# Crystals of space group R-3 that contain oxygen: minimum optical phonon frequency and minimum direct gap

This table gives the minimum optical phonon frequency and minimum direct gap of 11 crystals of space group R-3 that contain oxygen. The values come from r2SCAN calculations run in the unnamed plane-wave code.

| crystal | min. optical phonon at Γ (cm⁻¹) | minimum direct gap (eV) |
|---|---|---|
| La2MgTiO6 | -28.2 | 3.773 |
| Ba2LaSbO6 | 35.0 | 4.911 |
| La2ZnSiO6 | 55.7 | 4.803 |
| CdPbO3 | 90.2 | 0.306 |
| KNbO3 | 116.8 | 4.499 |
| ZnSnO3 | 118.4 | 2.273 |
| ZnGeO3 | 132.4 | 3.360 |
| ZnSiO3 | 147.5 | 4.939 |
| LiNbO3 | 173.7 | 4.430 |
| CaGeO3 | 191.5 | 5.096 |
| MgTiO3 | 226.8 | 4.074 |

- These data show no clear dependence of the minimum direct gap on the minimum optical phonon frequency.
- The minimum optical phonon frequency is almost equal for KNbO3 (116.8 cm⁻¹) and ZnSnO3 (118.4 cm⁻¹). The minimum direct gap is 4.499 eV for KNbO3 and 2.273 eV for ZnSnO3.
- CaGeO3 has the largest minimum direct gap, with 5.096 eV. CdPbO3 has the smallest, with 0.306 eV.
- Consider the series ZnSiO3 4.939 eV, ZnGeO3 3.360 eV, ZnSnO3 2.273 eV. One element moves down its group, and the minimum direct gap falls at every step.

Negative entries in the phonon table denote imaginary frequencies. An imaginary frequency shows that the structure is not stable in this form.